### Computed volumes per atom of crystals of three elements

Listed below are the volumes per atom of 10 crystals of three elements. The values were calculated with VASP 6.6.1 at the PBE level. The values of the mean atomic mass are derived from the composition alone and are not results of the calculations.

| crystal | structure | volume per atom (Å³) | mean atomic mass (u) |
|---|---|---|---|
| Cs3IBr2 | P-6m2 | 53.6 | 114.2 |
| AlInS3 | R32 | 20.1 | 47.6 |
| HfWO5 | I4mm | 19.6 | 63.2 |
| Na2TeO4 | Fddd | 16.2 | 33.9 |
| TaNb3P4 | P1 | 15.9 | 72.9 |
| SmFe4Ge2 | Pnnm | 15.2 | 74.1 |
| LaY3O6 | Pm | 14.5 | 50.2 |
| TmMg2Mn9 | P6_3/mmc | 14.3 | 59.3 |
| PdRuSi2 | Pmc2_1 | 14.2 | 65.9 |
| Al4CoNi | I422 | 14.1 | 37.6 |

Within this table, the volume per atom shows no systematic dependence on the mean atomic mass. Among the crystals listed, Cs3IBr2 exhibits the largest volume per atom, at 53.6 Å³, while Al4CoNi exhibits the smallest, at 14.1 Å³.